For 6 crystals of space group R-3c, the c-axis phonon-limited resistivity at 300 K, electron–phonon coupling constant and lattice parameter a have been calculated with r2SCAN, using the unnamed plane-wave code. The results are collected in the table below. The mean atomic mass listed in the table is not a result of the calculations but follows directly from the chemical formula.

```
crystal	c-axis phonon-limited resistivity at 300 K (μΩ cm)	electron–phonon coupling λ	mean atomic mass (u)	a (Å)
TiAl5	53.7	0.52	30	4.9801
NbAl5	11.8	0.18	38	5.0119
Al5Mo	20.4	0.31	38	4.9010
Al5W	20.6	0.28	53	4.8934
Zr3C	86.0	0.70	71	5.7442
Zr3N	49.5	0.57	72	5.6701
```

The c-axis phonon-limited resistivity at 300 K ranges from 11.8 μΩ cm for NbAl5 to 86.0 μΩ cm for Zr3C. Crystals with a larger electron–phonon coupling constant tend to have a higher c-axis phonon-limited resistivity at 300 K as well, although the relation is not strict. This does not hold for Al5Mo and Al5W. The electron–phonon coupling constant is 0.31 for Al5Mo and 0.28 for Al5W, while the c-axis phonon-limited resistivity at 300 K is 20.4 μΩ cm and 20.6 μΩ cm, so the c-axis phonon-limited resistivity at 300 K of Al5Mo is lower.